### Numerical experiment: change in volume per atom, substitution energy and distance to the site's neighbours of point defects in crystals that contain arsenic

For each of 6 point defects in crystals that contain arsenic, the change in volume per atom, substitution energy and distance to the site's neighbours were calculated with rev-vdW-DF2 in CP2K and entered in the table below.

```
crystal      crystal structure                      defect  change in volume (%)  substitution energy (eV)  mean distance to neighbours (Å)
Ca3Ag3SbAs2              P-62m  Au-doped, cell of 54 atoms                  -0.1                    -0.153                             3.19
SrAl2InAs                 P3m1  Pb-doped, cell of 30 atoms                   1.9                     1.012                             2.93
Al4BSbAs4                   Cm  Pb-doped, cell of 30 atoms                   2.4                     1.959                             2.81
CdGeAs2                  I-42d  Sb-doped, cell of 40 atoms                   1.9                     0.944                             2.70
AlAs               zinc blende  Bi-doped, cell of 54 atoms                   1.3                     1.604                             2.66
Al2AsP                   P-4m2  Ge-doped, cell of 32 atoms                   0.4                     1.972                             2.46
```

No crystal in the table exceeds Pb-doped Al4BSbAs4 in change in volume per atom (2.4 %), and none falls below Au-doped Ca3Ag3SbAs2 (-0.1 %). No clear relation between the substitution energy and the change in volume per atom appears in this table. The substitution energy hardly separates Pb-doped Al4BSbAs4 (1.959 eV) from Ge-doped Al2AsP (1.972 eV), yet the change in volume per atom does, at 2.4 % and 0.4 %. Each defect is neutral, and its energy is referred to the pure elements as the source or sink of atoms.